**Computed maximum atomic spin moment and gap between filled and empty levels across aluminium vacancies**

The following table gives maximum atomic spin moment and gap between filled and empty levels for each of 6 aluminium vacancies, as calculated at the HSE03 level in VASP 6.6.1. Structural relaxation had been done separately, with PBE, prior to the calculations reported here.

| crystal | crystal structure | defect | max. spin moment of an atom (μB) | gap between filled and empty levels (eV) |
|---|---|---|---|---|
| Al4PN3 | Pm | Al vacancy (site 4 of 4), +1.5% biaxial strain in the (001) plane, cell of 31 atoms | 0.5 | 0.484 |
| Al3Ga4As7 | Cm | Al vacancy (site 1 of 3), cell of 41 atoms | 0.3 | 0.000 |
| AlN | – | Al vacancy, sheet, cell of 31 atoms | 0.6 | 1.611 |
| AlInO3 | P6_3/mmc | Al vacancy, cell of 29 atoms | 0.6 | 0.487 |
| NaAlO2 | R-3m | Al vacancy, +1.2% biaxial strain in the (0001) plane, cell of 27 atoms | 0.4 | 0.475 |
| ScAlO3 | R3c | Al vacancy, cell of 39 atoms | 0.5 | 0.948 |

There is a general tendency for the maximum atomic spin moment to be larger in crystals whose gap between filled and empty levels is larger. An exception is found in the Al vacancy in ScAlO3 and the Al vacancy in AlInO3. The gap between filled and empty levels is 0.948 eV for the Al vacancy in ScAlO3 and 0.487 eV for the Al vacancy in AlInO3, so the Al vacancy in ScAlO3 has the larger gap between filled and empty levels, while its maximum atomic spin moment, 0.5 μB, is smaller than that of the Al vacancy in AlInO3, 0.6 μB.